### Calculated band gaps for crystals that contain caesium

Below are the band gaps of 19 crystals that contain caesium. We calculated them with PBEsol, using the unnamed code. Bear in mind that the mean atomic mass is not a computed value. The formula fixes it.

```
crystal                     band gap (eV)  mean atomic mass (u)
CsCaH3 (Pm-3m)                        2.9                    35
CsRb2MoF6 (Fm-3m)                     0.9                    51
CsI (rock salt)                       3.9                   130
CsRb (Cmmm)                           0.0                   109
Cs2NiO2 (I4/mmm)                      1.1                    71
CsPbCl3 (Amm2)                        2.1                    89
CsI (zinc blende)                     3.8                   130
CsH (Pm-3m)                           2.5                    67
Cs2Br (CdI2 type)                     0.0                   115
CsPbBr3 (Pnma)                        2.8                   116
CsHgBr3 (cubic perovskite)            0.0                   115
Cs2RbCuF6 (Fm-3m)                     1.1                    53
Cs2CaBr4 (I4/mmm)                     4.4                    89
CsI (Amm2)                            3.8                   130
CsPbBr3 (I4/mcm)                      1.6                   116
CsGeBr3 (Pm-3m)                       0.3                    89
CsCdF3 (cubic perovskite)             3.2                    60
CsCdCl3 (cubic perovskite)            1.9                    70
Cs3AuS (Pm-3m)                        1.0                   126
```

Sorting by mean atomic mass does not sort by band gap. In this set they seem unrelated. Cs2Br and CsPbBr3 (Pnma) have almost the same mean atomic mass: 115 u and 116 u. Their band gap differs clearly, 0.0 eV against 2.8 eV. PBEsol usually gives band gaps that are smaller than those measured.